Below you will find 10 crystals that contain nickel. Their formation energy, volume per atom and density of states near the Fermi level were calculated with r2SCAN, and VASP 6.6.1 was the program used. The mean atomic mass in the table is not a calculated result. It follows directly from the chemical formula.

```json
[
  {"crystal": "NiMo2 (fluorite)", "formation energy (eV/atom)": 0.73, "volume per atom (Å³)": 15.60, "DOS within 0.2 eV of the Fermi level (states/eV per atom)": 1.2, "mean atomic mass (u)": 83.53},
  {"crystal": "NbNiCu2 (F-43m)", "formation energy (eV/atom)": 0.02, "volume per atom (Å³)": 12.85, "DOS within 0.2 eV of the Fermi level (states/eV per atom)": 0.9, "mean atomic mass (u)": 69.67},
  {"crystal": "FeNi (WC type)", "formation energy (eV/atom)": 0.02, "volume per atom (Å³)": 11.12, "DOS within 0.2 eV of the Fermi level (states/eV per atom)": 0.7, "mean atomic mass (u)": 57.27},
  {"crystal": "Fe2Ni (I4/mmm)", "formation energy (eV/atom)": -0.05, "volume per atom (Å³)": 11.42, "DOS within 0.2 eV of the Fermi level (states/eV per atom)": 0.7, "mean atomic mass (u)": 56.79},
  {"crystal": "TiNi2 (cubic Laves)", "formation energy (eV/atom)": -0.35, "volume per atom (Å³)": 12.24, "DOS within 0.2 eV of the Fermi level (states/eV per atom)": 1.2, "mean atomic mass (u)": 55.08},
  {"crystal": "Al2NiCu (P4/mmm)", "formation energy (eV/atom)": -0.48, "volume per atom (Å³)": 12.26, "DOS within 0.2 eV of the Fermi level (states/eV per atom)": 0.2, "mean atomic mass (u)": 44.05},
  {"crystal": "NiRu3Si3Ge (Pm)", "formation energy (eV/atom)": -0.50, "volume per atom (Å³)": 13.43, "DOS within 0.2 eV of the Fermi level (states/eV per atom)": 0.4, "mean atomic mass (u)": 64.85},
  {"crystal": "NiPtIr2Si4 (Pm)", "formation energy (eV/atom)": -0.69, "volume per atom (Å³)": 13.99, "DOS within 0.2 eV of the Fermi level (states/eV per atom)": 0.2, "mean atomic mass (u)": 93.82},
  {"crystal": "LuNi2Si2 (I4/mmm)", "formation energy (eV/atom)": -0.85, "volume per atom (Å³)": 14.29, "DOS within 0.2 eV of the Fermi level (states/eV per atom)": 0.6, "mean atomic mass (u)": 69.71},
  {"crystal": "Al3NiPtRh (P4mm)", "formation energy (eV/atom)": -0.94, "volume per atom (Å³)": 13.12, "DOS within 0.2 eV of the Fermi level (states/eV per atom)": 0.3, "mean atomic mass (u)": 72.94}
]
```

Among these crystals, NiMo2 has the largest volume per atom (15.60 Å³). The smallest value, 11.12 Å³, is found for FeNi. As a general pattern, the mean atomic mass tends to be higher where the volume per atom is larger. Some crystals may not follow it. Not every pair follows it. Compare Al2NiCu and FeNi: the volume per atom of Al2NiCu is 12.26 Å³, that of FeNi is 11.12 Å³, but for the mean atomic mass we find 44.05 u for Al2NiCu and 57.27 u for FeNi, so the mean atomic mass of Al2NiCu is lower. Splitting the table into two groups helps. Those that contain silicon, 3 crystals in all, average 13.90 Å³ in volume per atom, compared with 12.66 Å³ for the rest.